## Crystals of space group Pmm2 and their Fermi velocity and density of states near the Fermi level

For 10 crystals of space group Pmm2, the Fermi velocity and density of states near the Fermi level given below were obtained from LDA calculations carried out in GPAW 26.7.0. The crystal structures used here had previously been relaxed with r2SCAN. No calculation is needed for the mean atomic mass, which follows from the composition given by the formula.

| crystal | mean Fermi velocity (×10⁵ m/s) | mean atomic mass (u) | DOS within 0.2 eV of the Fermi level (states/eV per atom) |
|---|---|---|---|
| PtIrW2 | 5.40 | 188.7 | 0.493 |
| MgNiPI | 3.37 | 60.2 | 0.773 |
| WMoN2 | 5.26 | 77.0 | 0.521 |
| HgSnTeS | 5.51 | 119.7 | 0.175 |
| CuRu3 | 2.81 | 91.7 | 1.225 |
| Ag3Bi | 9.58 | 133.1 | 0.304 |
| CoRu3 | 3.58 | 90.5 | 1.110 |
| NbGeSnC | 3.83 | 74.1 | 0.595 |
| PtRu3 | 3.87 | 124.6 | 1.085 |
| InBSbAs | 6.36 | 80.6 | 0.452 |

With 9.58 ×10⁵ m/s, Ag3Bi has the highest Fermi velocity of all entries, whereas the Fermi velocity of CuRu3, 2.81 ×10⁵ m/s, is the lowest. Fermi velocity and density of states near the Fermi level are negatively correlated in this set: crystals whose Fermi velocity is higher mostly have a lower density of states near the Fermi level. The trend does not hold for Ag3Bi and HgSnTeS. Although the Fermi velocity of Ag3Bi, 9.58 ×10⁵ m/s, is higher than that of HgSnTeS, 5.51 ×10⁵ m/s, the density of states near the Fermi level of Ag3Bi (0.304 states/eV per atom) is higher than that of HgSnTeS (0.175 states/eV per atom). A similar Fermi velocity does not imply a similar density of states near the Fermi level: NbGeSnC and PtRu3 agree closely in Fermi velocity (3.83 ×10⁵ m/s and 3.87 ×10⁵ m/s), yet their densities of states near the Fermi level are 0.595 states/eV per atom and 1.085 states/eV per atom.